**Calculated mean nearest-neighbour distance and density for crystals that contain ruthenium**

For 20 crystals that contain ruthenium, the table gives the mean nearest-neighbour distance and density as calculated with PBE. The calculations were run in SIESTA. The mean atomic mass needs no calculation of this kind, since it follows from the formula of each crystal.

| crystal | structure | mean atomic mass (u) | mean nearest-neighbour distance (Å) | density (g/cm³) |
|---|---|---|---|---|
| Ru4Si3C | R3 | 62.57 | 2.2096 | 8.1 |
| PdRu3Ge4 | Pm | 87.52 | 2.5147 | 9.3 |
| CoRuSi2 | P4/mmm | 54.04 | 2.4635 | 7.6 |
| Ru2SiGe | P2_1/m | 75.71 | 2.4712 | 8.7 |
| PtRu3 | Imm2 | 124.57 | 2.6736 | 14.5 |
| LaRu2P2 | I4/mmm | 80.60 | 2.5322 | 7.5 |
| RuMoN2 | P6_3/mmc | 56.26 | 2.1527 | 9.3 |
| Al2Ni2CuRu | P-4m2 | 55.99 | 2.4238 | 6.1 |
| TiIr2RuO8 | Pmmm | 55.11 | 1.9749 | 8.5 |
| PtRhRu2 | P3m1 | 125.03 | 2.6808 | 14.4 |
| Al2CoRu | Heusler | 53.49 | 2.5473 | 7.0 |
| RuO2 | I4_1/amd | 44.36 | 1.9859 | 6.0 |
| Sr2TaRuO6 | P4/mmm | 55.33 | 2.1346 | 7.0 |
| NiRuSi2 | P4/mmm | 53.98 | 2.4872 | 7.4 |
| TaMnAlRu | F-43m | 90.98 | 2.6438 | 10.6 |
| IrRu3 | Pmm2 | 123.86 | 2.6712 | 14.7 |
| VRu | CsCl type | 76.01 | 2.6091 | 9.2 |
| RuWO5 | Pmma | 52.13 | 1.9115 | 7.4 |
| CoIr2RuSi8 | P2/m | 64.09 | 2.3789 | 7.1 |
| HgRuP2 | R3m | 90.90 | 2.3183 | 7.1 |

Looking down the columns, the crystals with the higher density usually also have the higher mean atomic mass. RuMoN2 and HgRuP2 go against this. The density of RuMoN2 is higher (9.3 g/cm³ against 7.1 g/cm³), but its mean atomic mass is lower than that of HgRuP2 (56.26 u against 90.90 u). The larger volume per atom of HgRuP2 accounts for its lower density. It is 21.39 Å³, against 10.10 Å³ for RuMoN2, which more than makes up for the heavier atoms of HgRuP2.

With PBE, the volumes tend to come out a little larger than measured ones, which makes the densities slightly too low. Some of these crystals exist only on paper, and calculations like these don't show which of them can actually be made.